Distance to the site's neighbours and change in volume per atom across a set of point defects in crystals that contain tin

This table collects calculated values for 15 point defects in crystals that contain tin. The properties shown are distance to the site's neighbours and change in volume per atom, and every value comes from r2SCAN+rVV10 calculations in VASP.

```json
[
  {"crystal": "WSnSe2S2", "crystal structure": "P3m1", "defect": "V-doped, cell of 24 atoms", "mean distance to neighbours (Å)": 2.488, "change in volume (%)": -0.961},
  {"crystal": "Si4SnC", "crystal structure": "P3m1", "defect": "O-doped, −1.6% biaxial strain in the (0001) plane, cell of 24 atoms", "mean distance to neighbours (Å)": 2.518, "change in volume (%)": -0.516},
  {"crystal": "PtSn3Se8", "crystal structure": "P-3m1", "defect": "4.17% As", "mean distance to neighbours (Å)": 2.695, "change in volume (%)": -2.025},
  {"crystal": "SnSb2Te4", "crystal structure": "R-3m", "defect": "Al-doped, cell of 28 atoms", "mean distance to neighbours (Å)": 2.944, "change in volume (%)": -2.152},
  {"crystal": "CuSn3O4", "crystal structure": "P4mm", "defect": "8.33% Al", "mean distance to neighbours (Å)": 1.831, "change in volume (%)": 0.537},
  {"crystal": "Ge2Sn2Se3S", "crystal structure": "Pm", "defect": "8.33% As", "mean distance to neighbours (Å)": 2.638, "change in volume (%)": -1.566},
  {"crystal": "Sn2Sb2Te5", "crystal structure": "R3m", "defect": "12.5% Mg", "mean distance to neighbours (Å)": 2.986, "change in volume (%)": -1.305},
  {"crystal": "SnSe2", "crystal structure": "CdI2 type", "defect": "Li-doped, cell of 27 atoms", "mean distance to neighbours (Å)": 2.718, "change in volume (%)": -5.838},
  {"crystal": "SnS2", "crystal structure": "CdI2 type", "defect": "Ir-doped, cell of 27 atoms", "mean distance to neighbours (Å)": 2.384, "change in volume (%)": -3.050},
  {"crystal": "SnSb2Te2Se2", "crystal structure": "R3m", "defect": "12.5% Pb", "mean distance to neighbours (Å)": 2.962, "change in volume (%)": -0.222},
  {"crystal": "Sn2Sb2Te4S", "crystal structure": "P-3m1", "defect": "Pb-doped, cell of 36 atoms", "mean distance to neighbours (Å)": 3.185, "change in volume (%)": -0.449},
  {"crystal": "Si3Ge3Sn2", "crystal structure": "Cm", "defect": "16.7% As", "mean distance to neighbours (Å)": 2.598, "change in volume (%)": 1.445},
  {"crystal": "Sn3SeS5", "crystal structure": "P3m1", "defect": "20% Sb", "mean distance to neighbours (Å)": 3.035, "change in volume (%)": 4.959},
  {"crystal": "SnCl2", "crystal structure": "Pnma", "defect": "25% Bi", "mean distance to neighbours (Å)": 3.049, "change in volume (%)": 3.963},
  {"crystal": "TaSnSe4", "crystal structure": "P-3m1", "defect": "Nb-doped, cell of 24 atoms", "mean distance to neighbours (Å)": 2.646, "change in volume (%)": -0.018}
]
```

Among these crystals, the distance to the site's neighbours is largest for Pb-doped Sn2Sb2Te4S, where it reaches 3.185 Å. It is smallest for CuSn3O4 with 8.33% Al, at 1.831 Å. In this table, the distance to the site's neighbours and the change in volume per atom do not seem to be related in any clear way. For Sn2Sb2Te5 with 12.5% Mg the distance to the site's neighbours is 2.986 Å, and for Sn3SeS5 with 20% Sb it is 3.035 Å, which is very close. The change in volume per atom of the two is not close at all: -1.305 % compared with 4.959 %. It helps to compare groups. Among the 4 crystals that contain tellurium, the distance to the site's neighbours averages 3.019 Å, whereas the remaining crystals average 2.600 Å.